# Formation energy and mean nearest-neighbour distance of crystals of space group P6/mmm

Using MACE 0.3.16 with MACE-MPA-0, formation energy and mean nearest-neighbour distance were calculated for 9 crystals of space group P6/mmm. The table gives the results. Mean atomic mass follows from the chemical formula alone and is given for comparison.

| crystal | formation energy (eV/atom) | mean atomic mass (u) | mean nearest-neighbour distance (Å) |
|---|---|---|---|
| ScB2 | -0.86 | 22 | 2.049 |
| YIr3B2 | -0.69 | 115 | 2.347 |
| LaRh3B2 | -0.69 | 78 | 2.369 |
| TiCo6Ge6 | -0.30 | 64 | 2.434 |
| HfCo6Ge6 | -0.31 | 74 | 2.442 |
| ZrCo6Ge6 | -0.34 | 68 | 2.448 |
| Cu2Mo | 0.25 | 74 | 2.468 |
| WSi2 | 0.30 | 80 | 2.515 |
| CaZn10Cd | -0.07 | 67 | 2.699 |

Sorting by formation energy puts the crystals roughly, but not strictly, in order of rising mean nearest-neighbour distance. TiCo6Ge6 and ZrCo6Ge6 go against this: TiCo6Ge6 has the higher formation energy (-0.30 eV/atom against -0.34 eV/atom), yet its mean nearest-neighbour distance is smaller, 2.434 Å against 2.448 Å. The 3 crystals that contain boron have a mean formation energy of -0.75 eV/atom. The others average -0.08 eV/atom. Of all entries, WSi2 has the highest formation energy (0.30 eV/atom) and ScB2 the lowest (-0.86 eV/atom). Down one group of the periodic table the formation energy changes direction along the way: TiCo6Ge6 -0.30 eV/atom, ZrCo6Ge6 -0.34 eV/atom, HfCo6Ge6 -0.31 eV/atom.